This table contains 12 crystals of the Cu3Au type with their longitudinal speed of sound and lattice parameter a, calculated with PBE in CP2K 2026.2.

```
crystal  longitudinal speed of sound (km/s)  a (Å)
MgZr3                                   5.0  4.500
TaIr3                                   5.4  3.915
Rh3Ru                                   6.5  3.837
CdPt3                                   3.9  4.045
Pd3Ge                                   4.6  3.948
NbCo3                                   6.7  3.641
TaCo3                                   5.9  3.632
Zn3Au                                   3.3  3.959
ScIn3                                   3.5  4.546
VZn3                                    5.3  3.831
LuPd3                                   4.2  4.094
TaRh3                                   5.8  3.895
```

Longitudinal speed of sound ranges from 3.3 km/s for Zn3Au to 6.7 km/s for NbCo3. A larger lattice parameter a mostly goes with a lower longitudinal speed of sound. MgZr3 and Zn3Au do not follow this tendency. The lattice parameter a of MgZr3 is larger (4.500 Å vs. 3.959 Å), yet its longitudinal speed of sound is higher than that of Zn3Au (5.0 km/s vs. 3.3 km/s). The series TaCo3 5.9 km/s, TaRh3 5.8 km/s, TaIr3 5.4 km/s differs in a single element, taken from successive rows of one group. Longitudinal speed of sound decreases throughout.